# Volume per atom, effective hole mass and effective electron mass of crystals of space group P3m1

This entry gives volume per atom, effective hole mass and effective electron mass for 10 crystals of space group P3m1. The values come from PBEsol+U calculations in VASP 6.6.1.

| crystal | volume per atom (Å³) | hole mass (mₑ) | electron mass (mₑ) |
|---|---|---|---|
| ZnSiN2 | 10.2 | 0.72 | 0.3 |
| Mg2ZnCdO4 | 12.7 | 1.09 | 0.2 |
| Zn5HgS6 | 19.4 | 0.58 | 0.2 |
| Zn5PbS6 | 20.3 | 0.60 | 0.8 |
| Mg3Zn3SeS5 | 21.1 | 0.45 | 0.2 |
| BeCd3Se2S2 | 23.7 | 0.36 | 0.1 |
| Zn2TeSe | 24.4 | 0.27 | 0.1 |
| MgCd3Se2S2 | 26.0 | 0.35 | 0.1 |
| Mg2ZnCdTe4 | 32.2 | 0.31 | 0.1 |
| Pb2SeS | 33.1 | 0.24 | 0.3 |

Volume per atom and effective hole mass tend to move in opposite directions. Where the volume per atom is larger, the effective hole mass is mostly smaller. Compare Mg2ZnCdO4 with ZnSiN2. Mg2ZnCdO4 has the larger volume per atom (12.7 Å³ against 10.2 Å³), but its effective hole mass is larger (1.09 mₑ against 0.72 mₑ). The 7 crystals that contain zinc have a mean volume per atom of 20.0 Å³. The others have a mean volume per atom of 27.6 Å³. These calculations do not show whether all of these crystals can be made. Some exist only on paper.